# Calculated Poisson's ratio, lattice parameter a and minimum optical phonon frequency of crystals with the antifluorite structure

For 6 crystals with the antifluorite structure, the table gives the Poisson's ratio, lattice parameter a and minimum optical phonon frequency, as calculated with PBE in SIESTA 5.4.2.

| crystal | Poisson's ratio | a (Å) | min. optical phonon at Γ (cm⁻¹) |
|---|---|---|---|
| In2Cd | 0.4231 | 6.991 | 81.0 |
| In2Pt | 0.3683 | 6.505 | 125.9 |
| Al2Au | 0.3324 | 6.093 | 220.0 |
| Ir2Sb | 0.3735 | 6.082 | 150.8 |
| Al2Pt | 0.3658 | 5.974 | 218.5 |
| Co2P | 0.3006 | 5.167 | 294.5 |

The highest Poisson's ratio belongs to In2Cd, at 0.4231. The lowest belongs to Co2P, at 0.3006. The minimum optical phonon frequency tends to be lower where the Poisson's ratio is higher. This does not hold for Ir2Sb and In2Pt. The Poisson's ratio of Ir2Sb, 0.3735, exceeds the 0.3683 of In2Pt, but the minimum optical phonon frequency of Ir2Sb is higher: 150.8 cm⁻¹ against 125.9 cm⁻¹. Similar Poisson's ratio, different minimum optical phonon frequency: In2Pt has 0.3683 and 125.9 cm⁻¹, Al2Pt has 0.3658 and 218.5 cm⁻¹.